## Calculated mean nearest-neighbour distance and ionisation energy of films with (11-20) faces

The following table holds calculated mean nearest-neighbour distance and ionisation energy for 11 films with (11-20) faces. GPAW 26.7.0 was used with PBE for all of them.

```
crystal            crystal structure    film  mean nearest-neighbour distance (Å)  ionisation energy (eV)
K3BrCl2(11-20)                 P-6m2   4.5 Å                                3.002                   6.384
In2Te3(11-20)                   R-3m   8.6 Å                                2.835                   4.908
Ge2SnTe2Se(11-20)               P3m1   8.4 Å                                2.741                   4.768
ZnCdTe2(11-20)                  P3m1   6.8 Å                                2.673                   5.439
InAs(11-20)                 wurtzite   4.4 Å                                2.616                   5.293
Ga3Sb2As(11-20)                 P3m1   8.6 Å                                2.580                   4.680
MgSnAs2(11-20)                   R3m   6.5 Å                                2.580                   5.010
In2AsP(11-20)                   P3m1   8.6 Å                                2.572                   5.231
AlCuTe2(11-20)                  R-3m   4.0 Å                                2.482                   5.285
MgZnSeS(11-20)                  P3m1  10.1 Å                                2.380                   5.993
Al2TeC(11-20)                    R3m   9.2 Å                                2.114                   4.441
```

No crystal in the table has an ionisation energy above that of K3BrCl2(11-20), which is 6.384 eV. No crystal has one below that of Al2TeC(11-20), which is 4.441 eV. Compare the ionisation energy with the mean nearest-neighbour distance. No clear pattern appears.